### Table of formation energy, shear modulus and longitudinal speed of sound for crystals that contain copper

The formation energy, shear modulus and longitudinal speed of sound in this table rest on calculations with SevenNet-0 in SevenNet and cover 20 crystals that contain copper. The mean atomic mass does not come from the calculations. It follows from the formula.

| crystal | structure | formation energy (eV/atom) | mean atomic mass (u) | shear modulus (GPa) | longitudinal speed of sound (km/s) |
|---|---|---|---|---|---|
| NaCu3O2 | R-3m | -0.68 | 40.9 | 3.5 | 3.99 |
| CuPTe2 | P-4m2 | 0.07 | 87.4 | 5.9 | 2.92 |
| CuAgHgSnSe4 | Ama2 | -0.24 | 100.8 | 6.3 | 2.77 |
| CaCuAuSn2 | P1 | -0.42 | 107.6 | 9.1 | 2.98 |
| Cu2HgSiTe3S | Cm | -0.19 | 96.3 | 12.1 | 3.07 |
| CaCu2Sn2 | C2/m | -0.33 | 80.9 | 14.1 | 3.53 |
| TiZnCu2Se4 | I-42m | -0.59 | 69.5 | 14.6 | 3.86 |
| InCu2Sb | P-6m2 | -0.01 | 90.9 | 15.6 | 3.51 |
| HfZnCu2S4 | I-42m | -0.77 | 62.4 | 18.1 | 4.26 |
| AlCuSe2 | Pmn2_1 | -0.58 | 62.1 | 20.4 | 4.25 |
| CuAsTe2 | R-3m | 0.01 | 98.4 | 22.0 | 3.70 |
| BaCuAgO2 | C2/c | -1.28 | 68.1 | 22.3 | 3.81 |
| Al2CuPt | Cm | -0.64 | 78.1 | 27.7 | 4.37 |
| Al2NiCu | Cm | -0.44 | 44.1 | 31.3 | 5.58 |
| Cu4SiSnO8 | C2/m | -1.16 | 37.8 | 34.8 | 5.61 |
| Al2NiCu | P3m1 | -0.13 | 44.1 | 36.4 | 5.91 |
| AlIn2Cu3O6 | C2/m | -1.44 | 45.3 | 36.5 | 5.63 |
| Be4CdCu | F-43m | 0.02 | 35.3 | 36.9 | 5.75 |
| LiNi3Cu3Sn | Amm2 | -0.06 | 61.5 | 37.5 | 4.73 |
| YTi2CuO6 | Pmn2_1 | -2.76 | 34.4 | 42.3 | 5.71 |

No crystal here exceeds YTi2CuO6 in shear modulus (42.3 GPa), and none falls below NaCu3O2 (3.5 GPa). A higher longitudinal speed of sound generally goes along with a higher shear modulus in this table, although the trend is not strict. Compared with InCu2Sb, NaCu3O2 has a higher longitudinal speed of sound (3.99 km/s against 3.51 km/s) and still a shear modulus that is lower (3.5 GPa against 15.6 GPa). Likewise, HfZnCu2S4 has a higher longitudinal speed of sound than BaCuAgO2 (4.26 km/s against 3.81 km/s) and still a lower shear modulus (18.1 GPa against 22.3 GPa).